Computed formation energies for crystals that contain lanthanum

Below are 14 crystals that contain lanthanum. The columns give their formation energies. These values come from LDA calculations in Quantum ESPRESSO 7.5. The mean atomic mass does not come from the calculations. The formula fixes it.

```
crystal              formation energy (eV/atom)  mean atomic mass (u)
LaScAl2O6 (R32)                          -3.608                  33.4
La2AlGaO6 (R-3)                          -3.392                  47.1
LiLa4CuO8 (Cmmm)                         -3.129                  53.9
LiLa4AuO8 (Cmmm)                         -2.940                  63.4
La2GaInO6 (R-3)                          -2.929                  55.8
LiLaSn2O6 (Pmm2)                         -2.430                  47.9
LaI3 (R-3)                               -1.833                 129.9
La2HfFeS6 (Fm-3m)                        -1.607                  70.5
La2Pd4As3P (Amm2)                        -0.968                  95.9
LaAlGe (I4_1md)                          -0.755                  79.5
LaAu (CsCl type)                         -0.733                 167.9
LaAlSi (I4_1md)                          -0.708                  64.7
La2Co3AuSi4 (P-4m2)                      -0.702                  76.4
La2Mn3AuSi4 (P-4m2)                      -0.526                  75.2
```

The highest formation energy belongs to La2Mn3AuSi4, with -0.526 eV/atom. The lowest belongs to LaScAl2O6, with -3.608 eV/atom. Crystals with a higher formation energy mostly have a higher mean atomic mass as well. This is a tendency, not a strict rule. An exception: LaAlSi has a formation energy of -0.708 eV/atom, above the -1.833 eV/atom of LaI3. Its mean atomic mass, 64.7 u, is lower than the 129.9 u of LaI3.